**Table of mean nearest-neighbour distance and surface energy for films with (10-10) faces**

Below are 6 films with (10-10) faces with their mean nearest-neighbour distance and surface energy, all computed with PET-OMAD-S using UPET.

```
crystal          crystal structure    film  mean nearest-neighbour distance (Å)  surface energy (J/m²)
MgSn2Br6(10-10)              P-31m  12.2 Å                                2.712                  0.168
AlSb(10-10)               wurtzite   7.5 Å                                2.619                  0.533
Pt2Si(10-10)                 P-62m  16.9 Å                                2.411                  1.769
GaAs(10-10)               wurtzite   6.9 Å                                2.407                  0.558
MgSc2N(10-10)             P6_3/mmc  11.1 Å                                2.390                  1.347
Fe(10-10)                      hcp   8.5 Å                                2.353                  3.264
```

Sorting by mean nearest-neighbour distance roughly reverses the order by surface energy, with lower surface energies mostly among crystals of larger mean nearest-neighbour distance. The tendency fails for Pt2Si(10-10) compared with GaAs(10-10). Its mean nearest-neighbour distance is larger (2.411 Å against 2.407 Å), but its surface energy is higher (1.769 J/m² against 0.558 J/m²).